## Results for films with (110) faces: surface energy and mean nearest-neighbour distance

This section turns to 11 films with (110) faces, whose surface energy and mean nearest-neighbour distance were computed with CHGNet 0.3.0 as implemented in the chgnet package and are listed in the table that follows.

| crystal | crystal structure | film | surface energy (J/m²) | mean nearest-neighbour distance (Å) |
|---|---|---|---|---|
| K2InTl(110) | F-43m | 5.8 Å | -0.056 | 3.2066 |
| LuInAu2(110) | Heusler | 9.8 Å | 0.377 | 2.9276 |
| Ti(110) | fcc | 18.6 Å | 0.986 | 2.8077 |
| Pd(110) | fcc | 9.8 Å | 1.206 | 2.7136 |
| ZnTe(110) | zinc blende | 10.9 Å | 0.088 | 2.6298 |
| ScS(110) | rock salt | 5.5 Å | 0.530 | 2.5519 |
| Cu(110) | fcc | 6.3 Å | 1.141 | 2.4902 |
| VMn2Si(110) | Heusler | 5.9 Å | 1.421 | 2.3825 |
| NaLaO2(110) | I4_1/amd | 10.2 Å | 0.914 | 2.3198 |
| FeNiB2(110) | Amm2 | 5.2 Å | 1.169 | 1.9321 |
| Al2O3(110) | C2/m | 8.6 Å | 1.519 | 1.7694 |

Broadly speaking, the surface energy falls as the mean nearest-neighbour distance rises in this set, so that crystals with a larger mean nearest-neighbour distance mostly show a lower surface energy. The comparison between Pd(110) and NaLaO2(110) does not fit this picture. The mean nearest-neighbour distance of Pd(110) is 2.7136 Å, larger than the 2.3198 Å of NaLaO2(110), but the surface energy of Pd(110) is higher, at 1.206 J/m² compared with 0.914 J/m².